### Films that contain selenium compared by mean nearest-neighbour distance and band gap

Calculated with PBEsol in GPAW 26.7.0, the mean nearest-neighbour distance and band gap of 8 films that contain selenium are collected in the table below.

```
crystal,crystal structure,film,mean nearest-neighbour distance (Å),band gap (eV)
Na2Li2TeSe(11-20),R3m,9.4 Å,2.704,2.251
InMo3Se3(10-10),P6_3/m,15.2 Å,2.679,0.000
MgZnSe2(110),I-42d,6.2 Å,2.422,2.326
Zn5Se3S2(110),–,"10 Å, S at the surface",2.344,1.757
GeSe(11-20),R3m,9.8 Å,2.520,0.487
Pt3Se4S2(010),C2/m,11.1 Å,2.390,0.000
BeCd4Te3Se2(010),Cm,6.5 Å,2.513,1.661
ZnCd3Se3S(010),Cm,8.3 Å,2.458,1.709
```

Of all entries, Na2Li2TeSe(11-20) has the largest mean nearest-neighbour distance at 2.704 Å, while Zn5Se3S2(110) has the smallest at 2.344 Å. There is no evident trend linking band gap to mean nearest-neighbour distance in the data below. GeSe(11-20) and BeCd4Te3Se2(010) have nearly the same mean nearest-neighbour distance (2.520 Å and 2.513 Å) but clearly different band gaps (0.487 eV and 1.661 eV).